## Crystals of space group Pnnm compared by electronic permittivity, maximum zone-centre phonon frequency without LO shift, static permittivity and mean nearest-neighbour distance

For 11 crystals of space group Pnnm, the table gives electronic permittivity, maximum zone-centre phonon frequency without LO shift, static permittivity and mean nearest-neighbour distance. Everything in it was computed with PBEsol in VASP 6.6.1.

| crystal | electronic relative permittivity | max. phonon at Γ, no LO shift (cm⁻¹) | static relative permittivity | mean nearest-neighbour distance (Å) |
|---|---|---|---|---|
| InS | 10.4 | 317.9 | 18.48 | 2.5163 |
| GaSe | 8.8 | 293.4 | 12.65 | 2.4508 |
| AlS | 6.1 | 493.9 | 8.97 | 2.2976 |
| AlGaCu2O4 | 5.8 | 773.3 | 9.94 | 1.8737 |
| AlH3 | 4.2 | 2024.2 | 9.72 | 1.7123 |
| CaI2 | 4.0 | 194.3 | 7.85 | 3.0916 |
| CdCl2 | 3.9 | 274.2 | 11.80 | 2.5972 |
| CaBr2 | 3.3 | 211.8 | 7.55 | 2.8699 |
| MgCl2 | 3.1 | 318.6 | 7.87 | 2.4759 |
| CaCl2 | 2.9 | 246.4 | 7.12 | 2.7195 |
| CaF2 | 2.1 | 429.5 | 6.67 | 2.2441 |

Going up in mean nearest-neighbour distance, the maximum zone-centre phonon frequency without LO shift mostly goes down: a larger mean nearest-neighbour distance tends to come with a lower maximum zone-centre phonon frequency without LO shift. InS doesn't fit that tendency. Its mean nearest-neighbour distance is larger than that of GaSe (2.5163 Å against 2.4508 Å), yet its maximum zone-centre phonon frequency without LO shift is higher (317.9 cm⁻¹ against 293.4 cm⁻¹). At the top end for mean nearest-neighbour distance is CaI2 with 3.0916 Å. At the bottom is AlH3 with 1.7123 Å.